**The work function and density of states near the Fermi level of films with (11-20) faces**

The following table presents calculated values of the work function and density of states near the Fermi level for 19 films with (11-20) faces. The calculations were performed in VASP 6.6.1 with PBEsol. Structural relaxation had been carried out beforehand with PBE, and the resulting structures were used without further change.

```json
[
  {"crystal": "Si6SnC(11-20)", "crystal structure": "R3m", "film": "11.3 Å", "work function (eV)": 4.3, "DOS within 0.2 eV of the Fermi level (states/eV per atom)": 0.3},
  {"crystal": "Si2GeC(11-20)", "crystal structure": "R3m", "film": "6.8 Å", "work function (eV)": 4.5, "DOS within 0.2 eV of the Fermi level (states/eV per atom)": 0.3},
  {"crystal": "MgB2(11-20)", "crystal structure": "P6/mmm", "film": "6.2 Å", "work function (eV)": 4.4, "DOS within 0.2 eV of the Fermi level (states/eV per atom)": 0.3},
  {"crystal": "Al3NiPt(11-20)", "crystal structure": "–", "film": "8 Å, Al at the surface", "work function (eV)": 4.8, "DOS within 0.2 eV of the Fermi level (states/eV per atom)": 0.3},
  {"crystal": "CuAuSnBi(11-20)", "crystal structure": "P3m1", "film": "4.4 Å", "work function (eV)": 4.4, "DOS within 0.2 eV of the Fermi level (states/eV per atom)": 0.4},
  {"crystal": "GeBi(11-20)", "crystal structure": "–", "film": "9 Å, Ge at the surface", "work function (eV)": 4.4, "DOS within 0.2 eV of the Fermi level (states/eV per atom)": 0.4},
  {"crystal": "NaHg2(11-20)", "crystal structure": "P6/mmm", "film": "10.3 Å", "work function (eV)": 3.7, "DOS within 0.2 eV of the Fermi level (states/eV per atom)": 0.4},
  {"crystal": "Sr2N(11-20)", "crystal structure": "R-3m", "film": "9.6 Å", "work function (eV)": 2.3, "DOS within 0.2 eV of the Fermi level (states/eV per atom)": 0.4},
  {"crystal": "In2SbP(11-20)", "crystal structure": "R-3m", "film": "8.0 Å", "work function (eV)": 4.2, "DOS within 0.2 eV of the Fermi level (states/eV per atom)": 0.4},
  {"crystal": "CoPtSi4(11-20)", "crystal structure": "R-3m", "film": "7.8 Å", "work function (eV)": 5.1, "DOS within 0.2 eV of the Fermi level (states/eV per atom)": 0.4},
  {"crystal": "KTiS2(11-20)", "crystal structure": "R-3m", "film": "7.3 Å", "work function (eV)": 3.0, "DOS within 0.2 eV of the Fermi level (states/eV per atom)": 0.5},
  {"crystal": "CaAlSi(11-20)", "crystal structure": "P-6m2", "film": "8.4 Å", "work function (eV)": 4.2, "DOS within 0.2 eV of the Fermi level (states/eV per atom)": 0.5},
  {"crystal": "NbN(11-20)", "crystal structure": "WC type", "film": "7.4 Å", "work function (eV)": 4.1, "DOS within 0.2 eV of the Fermi level (states/eV per atom)": 0.6},
  {"crystal": "Ta3W2C5(11-20)", "crystal structure": "–", "film": "8 Å, W at the surface", "work function (eV)": 4.7, "DOS within 0.2 eV of the Fermi level (states/eV per atom)": 0.6},
  {"crystal": "AuPtSn2(11-20)", "crystal structure": "P-3m1", "film": "8.6 Å", "work function (eV)": 4.6, "DOS within 0.2 eV of the Fermi level (states/eV per atom)": 0.6},
  {"crystal": "PdPtSbI(11-20)", "crystal structure": "P3m1", "film": "4.2 Å", "work function (eV)": 4.5, "DOS within 0.2 eV of the Fermi level (states/eV per atom)": 0.7},
  {"crystal": "MoP(11-20)", "crystal structure": "WC type", "film": "11.3 Å", "work function (eV)": 4.7, "DOS within 0.2 eV of the Fermi level (states/eV per atom)": 0.7},
  {"crystal": "TiIn(11-20)", "crystal structure": "WC type", "film": "7.7 Å", "work function (eV)": 3.8, "DOS within 0.2 eV of the Fermi level (states/eV per atom)": 1.2},
  {"crystal": "Rh(11-20)", "crystal structure": "hcp", "film": "9.5 Å", "work function (eV)": 4.8, "DOS within 0.2 eV of the Fermi level (states/eV per atom)": 1.9}
]
```

For the crystals considered here, the work function and the density of states near the Fermi level vary largely independently of each other. Of the crystals in the table, CoPtSi4(11-20) has the largest work function (5.1 eV) and Sr2N(11-20) the smallest (2.3 eV). Averaged over the 4 crystals that contain platinum, the work function is 4.8 eV. For the others, the mean is 4.1 eV.